## Cohesive energies of crystals of space group P3m1

I calculated the cohesive energies of 8 crystals of space group P3m1 with Hartree-Fock, using VASP 6.6.1, and the table lists the results. Before these calculations I relaxed the crystal structures with a different method, HSE06. The mean atomic mass in the table is not a result of the calculations. It follows directly from the formula.

```
crystal    cohesive energy (eV/atom)  mean atomic mass (u)
AgGaS2                          1.78                  60.4
AlAuS2                          2.19                  72.0
AlB2SbAs2                       2.23                  53.4
MgCdS2                          2.33                  50.2
AlAgS2                          2.33                  49.7
MgZnS2                          2.47                  38.5
AlB2SbP2                        2.50                  38.7
MgZnO2                          2.93                  30.4
```

Where one crystal has a higher cohesive energy than another, its mean atomic mass is usually lower. The mean atomic mass of AlAuS2 is higher than that of AgGaS2 (72.0 u against 60.4 u), even though AlAuS2 has the higher cohesive energy (2.19 eV/atom against 1.78 eV/atom). AlAuS2 and AlB2SbAs2 have nearly the same cohesive energy, 2.19 eV/atom and 2.23 eV/atom, but clearly different mean atomic masses: 72.0 u and 53.4 u. A mean cohesive energy of 2.58 eV/atom for the 3 crystals that contain magnesium stands against a mean of 2.21 eV/atom for all others.